# Data for crystals that contain germanium: mean nearest-neighbour distance and maximum zone-centre phonon frequency without LO shift

The following table contains calculated values of the mean nearest-neighbour distance and maximum zone-centre phonon frequency without LO shift for 9 crystals that contain germanium. The calculations were carried out in the unnamed code with PBEsol.

```
crystal               mean nearest-neighbour distance (Å)  max. phonon at Γ, no LO shift (cm⁻¹)
MgGeS3 (R-3)                                       2.4111                                   365
Ge2SnO6 (C2/c)                                     1.7799                                   941
Be2Ge (antifluorite)                               2.3086                                   387
Ti3GeO8 (P312)                                     1.7759                                  1015
Ge3Sn (P-3m1)                                      2.5004                                   270
ZrTiGe (I4/mmm)                                    2.6193                                   273
Si2GeN4 (P1)                                       1.7472                                   999
W2Si3Ge (Cmmm)                                     2.6121                                   438
Hf3GeO8 (Pmmm)                                     2.0133                                   841
```

The lowest maximum zone-centre phonon frequency without LO shift is obtained for Ge3Sn, with 270 cm⁻¹, and the highest for Ti3GeO8, with 1015 cm⁻¹. A larger mean nearest-neighbour distance tends to go with a lower maximum zone-centre phonon frequency without LO shift in this table. W2Si3Ge and MgGeS3 run against this tendency. Although W2Si3Ge has the larger mean nearest-neighbour distance (2.6121 Å, compared with 2.4111 Å for MgGeS3), its maximum zone-centre phonon frequency without LO shift of 438 cm⁻¹ is higher than the 365 cm⁻¹ of MgGeS3. The 3 crystals that contain oxygen have a mean maximum zone-centre phonon frequency without LO shift of 932 cm⁻¹, the others one of 455 cm⁻¹.